I ran PET-OMat-S calculations in UPET for 6 crystals of space group Fmmm that contain arsenic, and the table collects the resulting density and volume per atom.

\begin{tabular}{lrr}
\hline
crystal & density (g/cm³) & volume per atom (Å³) \\
\hline
BaPd2As2 & 7.7 & 21.6 \\
InTlAsBr & 6.4 & 30.9 \\
SrPd2As2 & 7.3 & 20.4 \\
InTlAsCl & 6.0 & 29.6 \\
InTlAsI & 6.5 & 33.5 \\
Rb2As3 & 3.5 & 37.4 \\
\hline
\end{tabular}

As a rule of thumb, the density and the volume per atom pull in opposite directions here: where the density is higher, the volume per atom tends to be smaller. The rule does not hold for InTlAsI compared with InTlAsCl. Its density is higher (6.5 g/cm³ versus 6.0 g/cm³), but its volume per atom is larger (33.5 Å³ versus 29.6 Å³). InTlAsI has the larger volume per atom, yet it is denser than InTlAsCl. The reason is that its atoms are heavier on average, 130 u against 107 u. Density is the mean atomic mass divided by the volume per atom, so the heavier atoms more than make up for the extra room. In the series InTlAsCl 29.6 Å³, InTlAsBr 30.9 Å³, InTlAsI 33.5 Å³, one element is replaced by its heavier neighbour in the same group each time, and the volume per atom goes up each time. The largest volume per atom in the table belongs to Rb2As3, at 37.4 Å³, and the smallest to SrPd2As2, at 20.4 Å³.